Calculated maximum shift of a host atom and gap between filled and empty levels for helium interstitials

Listed here are 12 helium interstitials with their maximum shift of a host atom and gap between filled and empty levels. These are calculated values, obtained with PBEsol in VASP, not measurements.

| crystal | crystal structure | defect | max. shift of a host atom (Å) | gap between filled and empty levels (eV) |
|---|---|---|---|---|
| Ga5As3N2 | Imm2 | He interstitial, cell of 31 atoms | 0.15 | 0.00 |
| Ba2ZrTe2S2 | I4/mmm | He interstitial, cell of 36 atoms | 0.12 | 0.00 |
| Sc3Al2N5 | C2/m | He interstitial, cell of 31 atoms | 0.11 | 0.70 |
| MgTe | Imm2 | He interstitial, +0.5% biaxial strain in the (110) plane, cell of 33 atoms | 0.03 | 2.32 |
| Na2CdSiO4 | C222_1 | He interstitial, cell of 33 atoms | 0.49 | 2.53 |
| TiO2 | Pbcn | He interstitial, cell of 25 atoms | 0.09 | 2.56 |
| Li2ZrTeO6 | R3 | He interstitial, cell of 41 atoms | 0.19 | 3.01 |
| K2ZrO3 | Pnma | He interstitial, cell of 25 atoms | 0.17 | 3.86 |
| ZrO2 | Pnma | He interstitial, cell of 25 atoms | 0.01 | 4.26 |
| Al2SiO5 | Pnma | He interstitial, cell of 33 atoms | 0.20 | 5.11 |
| Ba2SrP2O8 | R-3m | He interstitial, cell of 27 atoms | 0.53 | 5.44 |
| SiO2 | P4_12_12 | He interstitial, cell of 25 atoms | 0.05 | 5.72 |

A mean gap between filled and empty levels of 4.06 eV is found for the 8 crystals that contain oxygen, against 0.75 eV for all other crystals in the table. No clear connection between the maximum shift of a host atom and the gap between filled and empty levels can be seen in these data.